### Crystals of space group Pm and their calculated minimum direct gaps

For 9 crystals of space group Pm, the minimum direct gaps given here were obtained from LDA calculations carried out with SIESTA. The calculations start from structures that had already been relaxed with PBEsol. Unlike the other columns, the mean atomic mass is derived from the formula rather than calculated.

\begin{tabular}{lrr}
\hline
crystal & minimum direct gap (eV) & mean atomic mass (u) \\
\hline
Al7BN8 & 4.5 & 19 \\
Al7GaN8 & 4.0 & 23 \\
Ti3GeO8 & 3.0 & 29 \\
Si3Ge3N8 & 3.5 & 30 \\
TiSi2Ge3N8 & 2.2 & 31 \\
HfSi2Ge3N8 & 2.4 & 40 \\
ScAlIn2N4 & 1.1 & 45 \\
Si9Ge7 & 0.6 & 48 \\
ZrHfPb2O6 & 2.8 & 78 \\
\hline
\end{tabular}

In general, a higher mean atomic mass goes along with a smaller minimum direct gap in this set. The tendency does not hold for every pair. ZrHfPb2O6 has the higher mean atomic mass (78 u against 31 u for TiSi2Ge3N8), yet its minimum direct gap of 2.8 eV is larger than that of TiSi2Ge3N8, at 2.2 eV. At one end of the range stands Al7BN8, whose minimum direct gap of 4.5 eV is the largest in the table, and at the other end Si9Ge7, with 0.6 eV.